**A table of work function and density of states near the Fermi level for films that contain barium**

We report the work function and density of states near the Fermi level of 11 films that contain barium, calculated at the PBEsol level with GPAW 26.7.0.

| crystal | crystal structure | film | work function (eV) | DOS within 0.2 eV of the Fermi level (states/eV per atom) |
|---|---|---|---|---|
| BaCu2BiAs(101) | – | 8 Å, Bi at the surface | 4.5 | 0.51 |
| BaNi2As2(101) | I4/mmm | 3.8 Å | 4.4 | 0.43 |
| BaRu2As2(101) | I4/mmm | 7.8 Å | 4.2 | 0.95 |
| BaRu2AsP(101) | – | 8 Å, P at the surface | 4.1 | 0.84 |
| BaSn3(0001) | – | 8 Å, Sn at the surface | 3.6 | 0.65 |
| BaGe2(110) | I4_1/amd | 6.7 Å | 3.2 | 0.32 |
| BaPb(001) | Cmcm | 9.6 Å | 3.0 | 0.94 |
| Ba2Ca3Si5(100) | – | 11 Å, Ba at the surface | 2.7 | 0.71 |
| Ba3SrCa(100) | – | 11 Å, Ca at the surface | 2.6 | 1.17 |
| BaMg2(10-10) | – | 11 Å, Mg at the surface | 2.5 | 0.97 |
| CsBa3Sr(100) | – | 11 Å, Cs at the surface | 2.1 | 1.42 |

Crystals with a larger work function tend to have a lower density of states near the Fermi level. Compare BaRu2As2(101) and BaGe2(110): the work function is larger for BaRu2As2(101) (4.2 eV against 3.2 eV), while the density of states near the Fermi level of BaRu2As2(101) is higher (0.95 states/eV per atom against 0.32 states/eV per atom). The density of states near the Fermi level is highest for CsBa3Sr(100) (1.42 states/eV per atom) and lowest for BaGe2(110) (0.32 states/eV per atom).